### Table of formation energy and density, crystals of space group P2/c

The table gives formation energy and density of 9 crystals of space group P2/c. These are calculated values, obtained with PBEsol in GPAW. Unlike the other columns, mean atomic mass is not a calculated value. It is set by the formula.

| crystal | mean atomic mass (u) | formation energy (eV/atom) | density (g/cm³) |
|---|---|---|---|
| GaSn2Pb2 | 144.31 | 0.027 | 8.856 |
| BiSb | 165.37 | 0.014 | 8.521 |
| Ti2TaGe3 | 82.43 | -0.318 | 8.422 |
| LiGaSeS | 46.92 | -0.859 | 4.437 |
| TaFeO4 | 50.13 | -2.154 | 7.619 |
| HfGeO4 | 52.52 | -2.535 | 7.125 |
| TaAlO4 | 45.32 | -2.962 | 7.441 |
| LuTaO4 | 69.99 | -3.270 | 9.868 |
| ZrTiO4 | 33.85 | -3.285 | 4.416 |

The density of LuTaO4 is the highest in the set (9.868 g/cm³). The density of ZrTiO4 is the lowest (4.416 g/cm³). The trend is positive. Crystals whose mean atomic mass is higher usually show a higher density. BiSb and LuTaO4 go against this. BiSb has the higher mean atomic mass (165.37 u against 69.99 u), yet its density is lower: 8.521 g/cm³ against 9.868 g/cm³. Density is mean atomic mass divided by volume per atom. BiSb has the heavier atoms, but its volume per atom is 32.23 Å³, against 11.78 Å³ for LuTaO4. That makes BiSb the less dense one.